Calculations with PBE in the unnamed plane-wave code provided the density of states near the Fermi level, maximum atomic spin moment and lattice parameter a of the 16 crystals of space group P4mm collected in the following table.

```
crystal      DOS within 0.2 eV of the Fermi level (states/eV per atom)  max. spin moment of an atom (μB)  a (Å)
FeCo2Pd                                                          0.852                              2.83   2.64
Co2CuPd                                                          0.890                              1.84   2.65
Mn2Fe2Ni5Pt                                                      1.015                              3.34   2.66
Co2CuAg                                                          0.742                              1.70   2.69
MnCo2Pd                                                          0.713                              3.44   2.75
TiCo2Pd                                                          1.119                              1.89   2.76
FeCoNiPd                                                         0.941                              2.78   2.88
MnFeCoNi                                                         0.864                              3.25   2.89
FeCoNiPt                                                         0.894                              2.81   2.89
TiFe2Pd                                                          0.813                              2.86   3.06
Fe2Co2Ni3Pt                                                      0.688                              2.91   3.63
Sc2V2SiGe                                                        0.890                              0.18   3.76
NiBiSO2                                                          0.631                              0.34   3.79
MnBiSO2                                                          0.135                              3.18   3.80
Hf2Co3Pt3B2                                                      0.572                              0.22   3.82
Fe2Co2Au3Pt                                                      0.589                              3.02   3.91
```

The lattice parameter a does not follow the maximum atomic spin moment in any recognizable way across the crystals listed. On average, the maximum atomic spin moment is 2.98 μB for the 8 crystals that contain iron and 1.60 μB for the others.